Each row gives one of 8 crystals of two elements, with the Fermi velocity and Drude plasma energy calculated with PBE in VASP.

```
crystal         mean Fermi velocity (×10⁵ m/s)  Drude plasma energy (eV)
TiAl2 (Immm)                               3.2                      4.92
TaGa2 (P6/mmm)                             4.4                      4.92
SrPb (Cmcm)                                4.9                      2.91
NaGe (Fd-3m)                               6.3                      4.59
HfGa2 (P6/mmm)                             6.5                      5.38
HgBi2 (P6/mmm)                             9.5                      7.24
Al3Cu (I4/mmm)                            12.8                     10.37
SnP (I4mm)                                13.0                      7.18
```

- The Drude plasma energy ranges from 2.91 eV for SrPb to 10.37 eV for Al3Cu.
- As a rule, the Drude plasma energy is higher where the Fermi velocity is higher, with some exceptions.
- SrPb has a higher Fermi velocity than TiAl2 (4.9 ×10⁵ m/s against 3.2 ×10⁵ m/s). Its Drude plasma energy, at 2.91 eV, is nevertheless lower than the 4.92 eV of TiAl2.
- With almost equal Fermi velocity, 12.8 ×10⁵ m/s for Al3Cu and 13.0 ×10⁵ m/s for SnP, the two differ clearly in Drude plasma energy: 10.37 eV against 7.18 eV.